### Crystals of space group C2, volume per atom and density

Listed below are the volume per atom and density of 9 crystals of space group C2, as calculated with PET-OMAD-S in UPET. Unlike the other columns, the mean atomic mass is simply worked out from the formula. Not all of these crystals may be possible to make, and calculations of this kind can't tell us which. Some exist only on paper.

| crystal | volume per atom (Å³) | mean atomic mass (u) | density (g/cm³) |
|---|---|---|---|
| W3Mo5 | 15.5 | 129 | 13.827 |
| TaNb2P3 | 15.5 | 77 | 8.192 |
| Si2GeSn3N8 | 12.4 | 43 | 5.698 |
| In4SeS5 | 22.5 | 70 | 5.146 |
| LiZnPTe2Se2 | 27.2 | 74 | 4.512 |
| MgZn3Se2S2 | 21.6 | 55 | 4.257 |
| Li2Al2Te3Se | 27.7 | 66 | 3.972 |
| Si4Sn | 22.4 | 46 | 3.421 |
| KNaGeAs2 | 27.8 | 57 | 3.396 |

The volume per atom is largest for KNaGeAs2 (27.8 Å³) and smallest for Si2GeSn3N8 (12.4 Å³). On the whole, a larger volume per atom tends to come with a lower density. This does not hold for In4SeS5 and MgZn3Se2S2. The volume per atom of In4SeS5 is larger (22.5 Å³ against 21.6 Å³), but its density of 5.146 g/cm³ is higher than the 4.257 g/cm³ of MgZn3Se2S2. For In4SeS5 the volume per atom is larger than for MgZn3Se2S2, yet the density is higher. The mean atomic mass explains this: 70 u for In4SeS5 against 55 u for MgZn3Se2S2. Density is mass over volume per atom, so the heavier atoms win. The 4 crystals that contain selenium have a mean volume per atom of 24.8 Å³, while the others average 18.7 Å³.